# Computed maximum shift of a host atom and outward shift of the neighbours of selected point defects in crystals that contain titanium

The 14 point defects in crystals that contain titanium in the following table were each treated with r2SCAN+D3(BJ) in VASP, and the table shows the calculated maximum shift of a host atom and outward shift of the neighbours.

| crystal | crystal structure | defect | max. shift of a host atom (Å) | mean outward shift of neighbours (Å) |
|---|---|---|---|---|
| Ti2Mo2Se7S | P3m1 | Ti vacancy (site 1 of 2), cell of 35 atoms | 1.151 | 0.455 |
| Hf3TiS8 | P2/m | S vacancy (site 1 of 3), cell of 23 atoms | 0.356 | 0.344 |
| TiTe2 | CdI2 type | Te vacancy, cell of 26 atoms | 0.321 | 0.313 |
| Hf4TiSe10 | P-3m1 | Se vacancy (site 1 of 5), cell of 44 atoms | 0.327 | 0.305 |
| TiMoSeS3 | P3m1 | Se vacancy, cell of 23 atoms | 0.661 | 0.235 |
| TiSnTe2S2 | P3m1 | Te vacancy (next to 3 Ti), cell of 23 atoms | 0.207 | 0.181 |
| TiNbS4 | P-6m2 | Nb vacancy, cell of 23 atoms | 0.088 | 0.074 |
| TiS2 | CdI2 type | Ti vacancy, cell of 26 atoms | 0.700 | 0.058 |
| TiSnSe2S2 | P3m1 | Sn-on-Se antisite (next to 3 Sn), cell of 24 atoms | 0.426 | 0.057 |
| TiMoTe2Se2 | P3m1 | Te-on-Se antisite (next to 3 Mo), cell of 24 atoms | 0.054 | 0.054 |
| HfTiS4 | P-3m1 | S vacancy (next to 3 Hf), cell of 23 atoms | 0.045 | 0.045 |
| ZrTi2S6 | P-3m1 | S vacancy (site 1 of 3), cell of 35 atoms | 0.035 | 0.035 |
| TiMoS4 | P-6m2 | S vacancy (next to 3 Mo), cell of 23 atoms | 0.065 | −0.013 |
| TiTa2MoS8 | Pmm2 | Mo-on-Ta antisite (site 2 of 2), cell of 24 atoms | 0.053 | −0.026 |

Of the crystals in the table, the Ti vacancy in Ti2Mo2Se7S has the largest outward shift of the neighbours (0.455 Å) and the Mo-on-Ta antisite in TiTa2MoS8 the smallest outward shift of the neighbours (−0.026 Å). Crystals with a larger outward shift of the neighbours tend to have a larger maximum shift of a host atom as well, although the trend is not perfect. The trend does not hold everywhere. Compare the Te vacancy in TiTe2 and the Ti vacancy in TiS2, with an outward shift of the neighbours of 0.313 Å and 0.058 Å respectively. Although the Te vacancy in TiTe2 has the larger outward shift of the neighbours, its maximum shift of a host atom of 0.321 Å is smaller than the 0.700 Å found for the Ti vacancy in TiS2. The same is true of the Te vacancy in TiSnTe2S2 and the Sn-on-Se antisite in TiSnSe2S2. With an outward shift of the neighbours of 0.181 Å, the Te vacancy in TiSnTe2S2 sits above the Sn-on-Se antisite in TiSnSe2S2 at 0.057 Å, yet the maximum shift of a host atom of the Te vacancy in TiSnTe2S2 (0.207 Å) is smaller than that of the Sn-on-Se antisite in TiSnSe2S2 (0.426 Å).